**Volume per atom and density calculated for crystals that contain antimony**

The following table contains calculated values of volume per atom and density for 9 crystals that contain antimony. The calculations were carried out in VASP 6.6.1 with PBEsol.

\begin{tabular}{lrrr}
\hline
crystal & structure & volume per atom (Å³) & density (g/cm³) \\
\hline
Nb4SbAsP2 & Pc & 17.233 & 7.59 \\
LiAgSb2 & P4/nmm & 21.401 & 6.95 \\
AgSbO3 & Fd-3m & 13.625 & 6.77 \\
SbSe2 & C2/c & 27.580 & 5.61 \\
Ga4SbAs3 & Cmc2\_1 & 24.052 & 5.40 \\
B4SbN3 & P3m1 & 8.843 & 4.86 \\
Al2Ga4Sb3P3 & Pm & 24.331 & 4.50 \\
Mg3SbN & Pm-3m & 16.342 & 4.24 \\
Al7Sb3P4 & R3m & 24.003 & 3.35 \\
\hline
\end{tabular}

From these values, no clear connection between volume per atom and density can be drawn. The relation used here is simple: density is the mean atomic mass divided by the volume per atom. For a mass in u and a volume in Å³, the value in g/cm³ is found by multiplying by 1.6605. The highest density in the table is found for Nb4SbAsP2 (7.59 g/cm³), and the lowest density for Al7Sb3P4 (3.35 g/cm³).